# Crystals of space group C2/m that contain sulfur: mean nearest-neighbour distance, formation energy and density

For 6 crystals of space group C2/m that contain sulfur, the mean nearest-neighbour distance, formation energy and density were calculated in GPAW with r2SCAN. The results are tabulated here. The column of mean atomic mass comes from the chemical formula alone.

| crystal | mean nearest-neighbour distance (Å) | formation energy (eV/atom) | density (g/cm³) | mean atomic mass (u) |
|---|---|---|---|---|
| HfTiMo2S8 | 2.4364 | -1.118 | 4.8 | 56.2 |
| HfSi3S8 | 2.2922 | -0.674 | 3.9 | 43.3 |
| HfZnTl2S4 | 2.6300 | -1.053 | 7.0 | 97.6 |
| Na2Cu4S3 | 2.4101 | -0.636 | 4.4 | 44.0 |
| Pb4Te2SeS | 3.0876 | -0.574 | 8.0 | 149.4 |
| Ge3SnS4 | 2.5974 | -0.226 | 4.6 | 58.1 |

Every crystal holds the same place in the order by the mean atomic mass as in the order by the mean nearest-neighbour distance. For Pb4Te2SeS the mean nearest-neighbour distance is 3.0876 Å, the largest mean nearest-neighbour distance listed. For HfSi3S8 it is 2.2922 Å, the smallest mean nearest-neighbour distance listed.